# Band gap, Young's modulus and transverse speed of sound for a set of crystals that contain tellurium

In this table, 8 crystals that contain tellurium appear with their band gap, Young's modulus and transverse speed of sound. None of the numbers were measured. All were calculated with WC in SIESTA.

```
crystal            band gap (eV)  Young's modulus (GPa)  transverse speed of sound (km/s)
TlCuTe2 (P-4m2)              0.0                     41                             1.490
In2HgTe4 (I-42m)             0.3                     40                             1.541
Cd3TeS2 (I-4m2)              0.6                     39                             1.648
PbTe (rock salt)             0.7                     67                             1.802
Mg2TeSe (R3m)                1.7                     35                             1.915
Pb4TeSe3 (Cmmm)              0.2                     77                             1.936
MgNi2Te3 (P6_322)            0.0                     74                             1.963
ZnTe (rock salt)             0.0                     85                             2.126
```

Of all entries, ZnTe has the highest Young's modulus (85 GPa) and Mg2TeSe the lowest (35 GPa). Crystals with a higher Young's modulus mostly have a smaller band gap, though not every pair follows this. For PbTe and In2HgTe4 the tendency is reversed: Young's modulus 67 GPa against 40 GPa, band gap 0.7 eV against 0.3 eV, so PbTe has the higher Young's modulus but the larger band gap. With a Young's modulus of 77 GPa against 41 GPa for TlCuTe2, Pb4TeSe3 has the higher Young's modulus of the two. Here too the tendency fails, since the band gap of Pb4TeSe3 (0.2 eV) is larger than that of TlCuTe2 (0.0 eV).